Calculated maximum gap near the Fermi level and change in volume per atom of point defects in crystals that contain tellurium

Each row holds one of 7 point defects in crystals that contain tellurium, together with its maximum gap near the Fermi level and change in volume per atom. The values come from PBEsol calculations run in VASP.

\begin{tabular}{lrrrr}
\hline
crystal & crystal structure & defect & max. gap near the Fermi level (eV) & change in volume (\%) \\
\hline
ZnTe & P6\_422 & 8.33\% As & 0.369 & -2.205 \\
KLiTe & P4/nmm & 12.5\% Co, +1.5\% biaxial strain in the (001) plane & 0.486 & -0.944 \\
MgCdTe2 & P-4m2 & 12.5\% In & 1.098 & 1.237 \\
Zn5Te2Se2S & Imm2 & 10\% Ga & 0.561 & 1.901 \\
ZnAl2Te2Se2 & C2 & 25\% Si & 0.524 & 0.049 \\
Zn3Te2S & P3m1 & 16.7\% Sb & 0.515 & 1.492 \\
CdTe & wurtzite & 5.56\% Ga & 0.502 & -0.016 \\
\hline
\end{tabular}

- Of all entries, Zn5Te2Se2S with 10% Ga has the largest change in volume per atom (1.901 %) and ZnTe with 8.33% As the smallest (−2.205 %).
- On the whole, maximum gap near the Fermi level follows change in volume per atom: where the change in volume per atom is larger, the maximum gap near the Fermi level tends to be larger.
- Against this tendency, Zn5Te2Se2S with 10% Ga has a larger change in volume per atom than MgCdTe2 with 12.5% In (1.901 % against 1.237 %) but a smaller maximum gap near the Fermi level (0.561 eV against 1.098 eV).